**Calculated volume per atom and band gap of crystals of space group P-4m2 that contain tellurium**

For 7 crystals of space group P-4m2 that contain tellurium, the table shows the volume per atom and band gap. These were obtained from PBE calculations in the unnamed plane-wave code.

```
crystal   volume per atom (Å³)  band gap (eV)
Cd3HgTe4                 36.37            0.2
Ca3Ru2Te                 35.20            0.0
In2SnTe3                 33.47            0.0
MgZnTe2                  31.98            1.5
Zn3CdTe4                 31.09            0.9
MgZn3Te4                 30.73            1.3
BeTe3                    30.44            0.0
```

The band gap does not follow the volume per atom in any clear way in this table. PBE usually gives volumes slightly larger than measured. Densities are therefore slightly too low.